### A table of volume per atom and formation energy for crystals that contain calcium

What follows is a table of 15 crystals that contain calcium together with their volume per atom and formation energy. The values are not measured but calculated, using MACE-MPA-0 as implemented in MACE. Unlike the other columns, the mean atomic mass requires no calculation of this kind, since it is fixed by the formula alone.

```
crystal,structure,volume per atom (Å³),mean atomic mass (u),formation energy (eV/atom)
SrCaMg4,P6_3mc,29.8,37.5,-0.11
Ca2TeSe,P4/nmm,29.7,71.7,-1.83
CaCu2PbSe4,I-4,27.6,86.3,-0.56
CaSi2,P4_132,21.4,32.1,-0.33
CaPd2P2,I4/mmm,17.0,63.0,-0.85
CaMgSO,R3m,15.9,28.1,-2.18
BaCaZr2O6,Fm-3m,14.9,45.6,-3.30
BaCaHf2O6,P4mm,14.5,63.0,-3.48
Ca2LaIrO6,R-3,14.4,50.7,-2.44
SrCaHfSnO6,I-4,13.4,52.1,-2.96
BaCaLuAsO6,F-43m,13.1,52.3,-2.73
BaCaLuAsO6,P4_2/mmc,13.1,52.3,-2.74
Ba2CaTi3O9,Amm2,12.9,40.2,-3.22
Ca3CdC4O12,P-1,12.8,23.6,-2.21
CaMgTi2O6,I-42m,11.0,25.6,-3.07
```

Among these crystals the volume per atom is largest for SrCaMg4, at 29.8 Å³, and smallest for CaMgTi2O6, at 11.0 Å³. Comparing the formation energy with the volume per atom, one finds that the two mostly rise together, a higher formation energy going with a larger volume per atom in most of the table. The tendency does not hold everywhere. Compared with BaCaZr2O6, Ca3CdC4O12 has the higher formation energy (-2.21 eV/atom against -3.30 eV/atom) but a volume per atom that is smaller, 12.8 Å³ against 14.9 Å³. A mean volume per atom of 13.6 Å³ is found for the 10 crystals that contain oxygen, and of 25.1 Å³ for the rest.